### Mean nearest-neighbour distance and band gap of crystals of space group P2/m that contain oxygen

This table covers 10 crystals of space group P2/m that contain oxygen. Listed are mean nearest-neighbour distance and band gap, calculated at the r2SCAN level with the unnamed code. Mean atomic mass comes directly from the chemical formula, not from the calculations.

| crystal | mean nearest-neighbour distance (Å) | mean atomic mass (u) | band gap (eV) |
|---|---|---|---|
| HfTiMo2O8 | 2.001 | 46 | 0.00 |
| NaLaZrTiO6 | 2.095 | 40 | 2.45 |
| AlCuSO | 2.030 | 35 | 0.84 |
| Si2GeSnO8 | 1.818 | 31 | 3.40 |
| HfW3O8 | 1.981 | 72 | 0.00 |
| TiSi3O8 | 1.795 | 22 | 1.59 |
| LiLaZrTiO6 | 2.086 | 38 | 2.41 |
| TaW3O8 | 1.975 | 72 | 0.00 |
| Hf3NbO8 | 2.062 | 63 | 0.00 |
| KLaZrTiO6 | 2.121 | 41 | 2.60 |

The table shows a tendency for mean atomic mass to be lower where band gap is larger. An exception: KLaZrTiO6 has a band gap of 2.60 eV against 0.84 eV for AlCuSO, so the larger value, but a mean atomic mass of 41 u against 35 u, which is higher. The 3 crystals that contain hafnium have a mean band gap of 0.00 eV. The others average 1.90 eV.